Using VASP 6.6.1 and r2SCAN, the volume per atom and density were calculated for 13 crystals of space group Cm that contain carbon, as listed in the table below.

```
crystal,volume per atom (Å³),density (g/cm³)
Si6Ge5C,19.000,3.96
Si5SnC2,16.349,3.60
Si3C,15.087,2.65
Ta4Nb2C3,13.899,12.55
Si4GeSn2C5,13.521,4.94
Zr5HfC3N3,12.485,7.90
WSiC2,11.625,8.43
Hf2Ta4WC7,11.357,14.09
NbW2CN2,11.208,12.36
TaNbC2,11.202,11.04
Ta2NbW3C6,10.982,13.59
W5Mo2C7,10.441,13.58
CrW2MoC4,9.953,11.76
```

- A larger volume per atom tends to come with a lower density in this table.
- It does not hold for Hf2Ta4WC7 and CrW2MoC4. Here the crystal with the larger volume per atom, Hf2Ta4WC7 (11.357 Å³ against 9.953 Å³), is also the one whose density is higher (14.09 g/cm³ against 11.76 g/cm³).
- The higher density of Hf2Ta4WC7 comes from its heavier atoms, at 96 u on average against 70 u for CrW2MoC4. This outweighs the larger volume per atom of Hf2Ta4WC7, since density is simply mean atomic mass divided by volume per atom.
- The same break in the trend shows up for Ta4Nb2C3 and WSiC2. Although Ta4Nb2C3 has the larger volume per atom of the two (13.899 Å³ versus 11.625 Å³), its density (12.55 g/cm³) is higher than that of WSiC2 (8.43 g/cm³).
- The atoms in Ta4Nb2C3 are heavier on average than those in WSiC2, with 105 u against 59 u. That is why Ta4Nb2C3 ends up denser despite its larger volume per atom, since density is mean atomic mass over volume per atom.
- The 5 crystals that contain silicon have a mean volume per atom of 15.116 Å³, the others one of 11.441 Å³.